We consider 9 crystals with the zinc-blende structure. Their minimum direct gap and lattice parameter a, given in the table, are results of revPBE calculations carried out in GPAW. It should be kept in mind that the mean atomic mass follows from the formula alone and is not a computed result.

| crystal | minimum direct gap (eV) | mean atomic mass (u) | a (Å) |
|---|---|---|---|
| SiC | 4.52 | 20 | 4.405 |
| MgO | 3.46 | 20 | 4.651 |
| GaN | 1.36 | 42 | 4.622 |
| GaP | 1.41 | 50 | 5.577 |
| SnC | 0.55 | 65 | 5.106 |
| BSb | 2.39 | 66 | 5.290 |
| InP | 0.45 | 73 | 5.992 |
| AlSb | 1.24 | 74 | 6.257 |
| HfC | 0.35 | 95 | 5.079 |

Among these crystals, AlSb has the largest lattice parameter a and SiC the smallest. A general tendency may be observed here: the higher the mean atomic mass, the larger, as a rule, the lattice parameter a. The tendency does not hold in every case. Compare HfC and GaP: the former has the higher mean atomic mass (95 u against 50 u), but its lattice parameter a is smaller (5.079 Å against 5.577 Å).